Below are 6 films with (110) faces with their minimum direct gap, ionisation energy and electron affinity. Each value was computed in SIESTA 5.4.2 at the PBEsol level. Geometry relaxation was done separately, using HSE06.

| crystal | crystal structure | film | minimum direct gap (eV) | ionisation energy (eV) | electron affinity (eV) |
|---|---|---|---|---|---|
| AlWO4(110) | C2/m | 9.7 Å | 1.00 | 5.32 | 4.3 |
| Mg3BN3(110) | P4/mmm | 8.7 Å | 1.06 | 3.77 | 3.1 |
| HfCu2Se3(110) | C2/m | 7.5 Å | 1.30 | 5.35 | 4.0 |
| Cu2SiS3(110) | Cmc2_1 | 10.9 Å | 1.79 | 5.35 | 3.8 |
| MgZnSe2(110) | I-42d | 8.2 Å | 2.52 | 6.09 | 3.6 |
| ZnCN2(110) | I-42d | 15.5 Å | 3.59 | 6.03 | 2.7 |

- The ionisation energy is highest for MgZnSe2(110) and lowest for Mg3BN3(110). The two values are 6.09 eV and 3.77 eV.
- In most cases, where the minimum direct gap is larger, the ionisation energy is higher.
- Not all pairs follow the trend. Mg3BN3(110) has a larger minimum direct gap than AlWO4(110) (1.06 eV vs. 1.00 eV). Its ionisation energy is lower, though: 3.77 eV vs. 5.32 eV.